Calculated values of density and volume per atom for crystals of the Cu3Au type that contain silicon

The table below lists the density and volume per atom of 9 crystals of the Cu3Au type that contain silicon, which I calculated with PBE in the unnamed plane-wave code. Unlike the other columns, the mean atomic mass was not calculated but obtained from the formula.

| crystal | density (g/cm³) | mean atomic mass (u) | volume per atom (Å³) |
|---|---|---|---|
| Eu3Si | 7.097 | 121.0 | 28.3 |
| BaSi3 | 4.072 | 55.4 | 22.6 |
| Zr3Si | 6.267 | 75.4 | 20.0 |
| ZrSi3 | 4.587 | 43.9 | 15.9 |
| Si3P | 3.261 | 28.8 | 14.7 |
| NbSi3 | 5.013 | 44.3 | 14.7 |
| NiSi3 | 4.524 | 35.7 | 13.1 |
| BeSi3 | 3.027 | 23.3 | 12.8 |
| Si3N | 3.230 | 24.6 | 12.6 |

The smallest volume per atom in this set is that of Si3N (12.6 Å³), and the largest is that of Eu3Si (28.3 Å³). There is a general tendency for the mean atomic mass to be higher when the volume per atom is larger. For BaSi3 and Zr3Si, the trend is reversed: BaSi3 has the larger volume per atom of the two (22.6 Å³ and 20.0 Å³), but the mean atomic mass of BaSi3 (55.4 u) is lower than that of Zr3Si (75.4 u).